### Calculated ionisation energy, minimum direct gap and electron affinity of films with (001) faces

Calculated values of ionisation energy, minimum direct gap and electron affinity are tabulated for 8 films with (001) faces. The method is HSE06@PBE and the program GPAW. Structural relaxation had been carried out beforehand with PBE.

| crystal | crystal structure | film | ionisation energy (eV) | minimum direct gap (eV) | electron affinity (eV) |
|---|---|---|---|---|---|
| KSbS2(001) | C2/c | 8.9 Å | 5.133 | 2.2 | 2.96 |
| MgH2(001) | rutile | 6.0 Å | 6.383 | 5.1 | 1.76 |
| HfO2(001) | I4_1/amd | 13.2 Å | 7.150 | 5.5 | 1.76 |
| ZrO2(001) | I4_1/amd | 8.1 Å | 7.151 | 5.3 | 1.96 |
| Al2O3(001) | C2/m | 16.5 Å | 7.914 | 4.6 | 3.32 |
| Al4GeO8(001) | C2/m | 22.8 Å | 7.937 | 3.7 | 4.24 |
| SnO2(001) | Pbcn | 5.3 Å | 8.707 | 2.2 | 6.55 |
| MgTa2O6(001) | P4_2/mnm | 13.9 Å | 8.803 | 4.7 | 4.07 |

Crystals with a higher ionisation energy mostly have a larger electron affinity as well. HfO2(001) and KSbS2(001) go against this: HfO2(001) has the higher ionisation energy (7.150 eV against 5.133 eV), yet its electron affinity is smaller (1.76 eV against 2.96 eV). Of all the entries, MgTa2O6(001) has the highest ionisation energy, at 8.803 eV. The lowest is that of KSbS2(001), at 5.133 eV. The ionisation energy hardly differs between SnO2(001) and MgTa2O6(001) (8.707 eV, 8.803 eV), while the electron affinity does: 6.55 eV against 4.07 eV.